## Crystals of space group Imma that contain oxygen and their mean nearest-neighbour distance and minimum direct gap

The table below lists the mean nearest-neighbour distance and minimum direct gap of 12 crystals of space group Imma that contain oxygen, all calculated at the r2SCAN level with VASP.

| crystal | mean nearest-neighbour distance (Å) | minimum direct gap (eV) |
|---|---|---|
| VCuO4 | 1.7575 | 0.8 |
| WMoO6 | 1.8115 | 0.5 |
| LuAlO3 | 1.9461 | 5.2 |
| Zn2SnO4 | 2.0200 | 1.5 |
| ZnSnO2 | 2.0553 | 2.2 |
| Ba2Ta2O7 | 2.0840 | 3.6 |
| SrTiO3 | 2.0978 | 2.3 |
| YScO3 | 2.1138 | 4.2 |
| LaHfNO2 | 2.1450 | 2.7 |
| SrSnO3 | 2.1487 | 2.5 |
| HfPbO3 | 2.1840 | 2.8 |
| BaPbO3 | 2.2782 | 0.3 |

The extremes of mean nearest-neighbour distance are found in BaPbO3 (2.2782 Å) and VCuO4 (1.7575 Å). The mean nearest-neighbour distance does not appear to follow the minimum direct gap in any consistent way here.